Calculated with PBEsol in VASP, the distance to the site's neighbours and density of states near the Fermi level of 15 point defects in crystals that contain platinum are collected in the table below.

```
crystal     crystal structure                      defect  mean distance to neighbours (Å)  DOS within 0.4 eV of the Fermi level (states/eV per atom)
PtSi                     Pnma                    6.25% Al                             2.63                                                       0.23
FeNiPdPt                 Pmmm                    12.5% Co                             2.58                                                       0.92
MnCoPd3Pt3              P-4m2                    16.7% Cu                             2.67                                                       1.09
CoPt                   P4/mmm                    6.25% Ir                             2.62                                                       1.22
Zn2AuPtGe2                R3m  Ga-doped, cell of 24 atoms                             2.81                                                       0.38
Al3Pt5                   Pbam  Pb-doped, cell of 32 atoms                             2.86                                                       0.31
CoNiPt                   P3m1                      25% Cu                             2.59                                                       1.13
VPt3               Cu3Au type                      25% Ti                             2.75                                                       0.97
Pt2SiGe                Pmn2_1  Al-doped, cell of 32 atoms                             2.65                                                       0.25
FeNiPt                   P3m1                      25% Cu                             2.61                                                       0.97
PtRu3                    Pmm2                      25% Zn                             2.68                                                       1.00
Co2NiPtSi4                 Pm                    6.25% Al                             2.50                                                       0.30
FeNi4Pt                  P3m1                    6.25% Li                             2.56                                                       1.20
FeNi6Pt                P4/mmm                    4.17% Au                             2.62                                                       1.19
PtTe2               CdI2 type   P-doped, cell of 27 atoms                             2.45                                                       0.35
```

In this table, the distance to the site's neighbours and the density of states near the Fermi level show no clear relation. The distance to the site's neighbours ranges from 2.45 Å for P-doped PtTe2 to 2.86 Å for Pb-doped Al3Pt5. PtSi with 6.25% Al and FeNi6Pt with 4.17% Au have nearly the same distance to the site's neighbours (2.63 Å and 2.62 Å) but clearly different densities of states near the Fermi level: 0.23 states/eV per atom and 1.19 states/eV per atom.